**Computed distance to the site's neighbours and density of states near the Fermi level of point defects in crystals that contain selenium**

Tabulated are calculated distance to the site's neighbours and density of states near the Fermi level (PBEsol, the unnamed code) for 7 point defects in crystals that contain selenium.

```
crystal      crystal structure                      defect  mean distance to neighbours (Å)  DOS within 0.4 eV of the Fermi level (states/eV per atom)
CoSe                 NiAs type  Cu-doped, cell of 36 atoms                           2.5005                                                      0.878
CrNiSe2                  P-3m1   N-doped, cell of 36 atoms                           2.3521                                                      0.619
Ti2TaSe6                     –              8.33% P, sheet                           2.3836                                                      0.364
Sn5Se7                    C2/m                    6.67% Bi                           2.8300                                                      0.335
CdSe                 rock salt  Ag-doped, cell of 32 atoms                           2.8072                                                      0.331
ZnSnTeSe                   R3m  In-doped, cell of 28 atoms                           2.9404                                                      0.252
K2Ag8Te3Se3               Pmm2  La-doped, cell of 32 atoms                           3.8247                                                      0.223
```

Among these crystals, La-doped K2Ag8Te3Se3 shows the largest distance to the site's neighbours and N-doped CrNiSe2 the smallest, with 3.8247 Å and 2.3521 Å. Crystals with a higher density of states near the Fermi level mostly have a smaller distance to the site's neighbours. Cu-doped CoSe and N-doped CrNiSe2 run against this trend. The density of states near the Fermi level of Cu-doped CoSe is higher (0.878 states/eV per atom against 0.619 states/eV per atom), but its distance to the site's neighbours is larger (2.5005 Å against 2.3521 Å).